### Comparing work function and mean nearest-neighbour distance across films that contain silver

This table lists the work function and mean nearest-neighbour distance of 15 films that contain silver. The values were calculated with PBE in VASP.

| crystal | crystal structure | film | work function (eV) | mean nearest-neighbour distance (Å) |
|---|---|---|---|---|
| Ag2PdO2(010) | Immm | 9.1 Å | 5.1 | 2.15 |
| Cu3Ag3Au2(0001) | – | 10 Å, Cu at the surface | 4.7 | 2.71 |
| Al3CoNiAg(11-20) | P3m1 | 8.4 Å | 4.7 | 2.48 |
| Ag3Au(0001) | – | 7 Å, Ag at the surface | 4.6 | 2.92 |
| InAgAu2Sn2(110) | – | 9 Å, Ag at the surface | 4.5 | 2.81 |
| AgMo4(010) | Fmmm | 8.8 Å | 4.4 | 2.63 |
| Ag2Pd(001) | Immm | 13.0 Å | 4.3 | 2.83 |
| NiAgSn2(10-10) | P-3m1 | 3.6 Å | 4.3 | 2.61 |
| Ni3Ag2Sn2(001) | C2/m | 15.2 Å | 4.2 | 2.57 |
| Al3Ag2(001) | – | 10 Å, Al at the surface | 4.2 | 2.68 |
| InAgSn(11-20) | P3m1 | 6.8 Å | 4.1 | 2.87 |
| AgAs2(001) | Pnnm | 6.8 Å | 4.1 | 2.53 |
| Al5Ag(100) | C2/m | 7.1 Å | 4.0 | 2.85 |
| BaAgO2(001) | Cmcm | 6.6 Å | 3.6 | 2.19 |
| Li2AgAu2(001) | – | 7 Å, Li at the surface | 2.9 | 2.67 |

The table spans values of the mean nearest-neighbour distance from 2.15 Å to 2.92 Å. The top value is found for Ag3Au(0001). The bottom value is found for Ag2PdO2(010). In this table, the work function and the mean nearest-neighbour distance are not clearly related.